The mean nearest-neighbour distance, density of states near the Fermi level and surface energy of 20 films with (001) faces were computed with PBE in the unnamed plane-wave code. The table collects the results.

```
crystal         crystal structure    film  mean nearest-neighbour distance (Å)  DOS within 0.2 eV of the Fermi level (states/eV per atom)  surface energy (J/m²)
Cd2Ni3Sn2(001)               C2/m  14.7 Å                               2.5721                                                        0.7                    0.8
FeSb2(001)                   Pnnm   6.6 Å                               2.5066                                                        0.8                    1.0
Fe(001)                       bcc  18.4 Å                               2.4481                                                        1.1                    2.6
HfTiSi4(001)                 C2/m  21.7 Å                               2.5152                                                        0.2                    1.5
Ni3Sn2(001)                  Pnma   4.1 Å                               2.4998                                                        1.0                    1.1
HfN(001)                rock salt   4.5 Å                               2.2361                                                        0.5                    1.5
W2MoSi6(001)                 C2/m   4.5 Å                               2.5379                                                        0.6                    2.4
HfNbO4(001)                I4_1/a  10.4 Å                               1.9927                                                        0.6                    0.9
W(001)                        bcc  11.1 Å                               2.6963                                                        0.9                    4.0
HfC(001)                rock salt  11.6 Å                               2.2803                                                        0.1                    1.7
HfTiN2(001)                  Pmmn  12.5 Å                               2.1438                                                        0.5                    2.7
Hf2Cd(001)                 I4/mmm  13.7 Å                               3.0748                                                        1.2                    2.5
Mn2Ru3(001)                  Immm  19.9 Å                               2.5824                                                        1.2                    2.7
Fe3Ni2(001)                  C2/m  16.5 Å                               2.4627                                                        0.9                    2.3
FeNi(001)                    Cccm   3.7 Å                               2.3631                                                        1.2                    2.3
WGe(001)                    P2_13  10.0 Å                               2.5417                                                        0.5                    1.7
HfTa2C3(001)                 Immm  19.2 Å                               2.2286                                                        0.3                    3.6
S(001)                       Cmmm   7.7 Å                               2.3643                                                        0.5                    0.0
TiC(001)                rock salt   6.4 Å                               2.1280                                                        0.2                    1.7
InAuSn(001)                  C2/m   5.8 Å                               2.8785                                                        0.6                    0.3
```

The highest surface energy in the table is that of W(001), 4.0 J/m². The lowest is that of S(001), 0.0 J/m². The density of states near the Fermi level shows no clear trend with the surface energy. Crystals that contain tin (3 of them) have a mean surface energy of 0.7 J/m², compared with 2.1 J/m² for the others.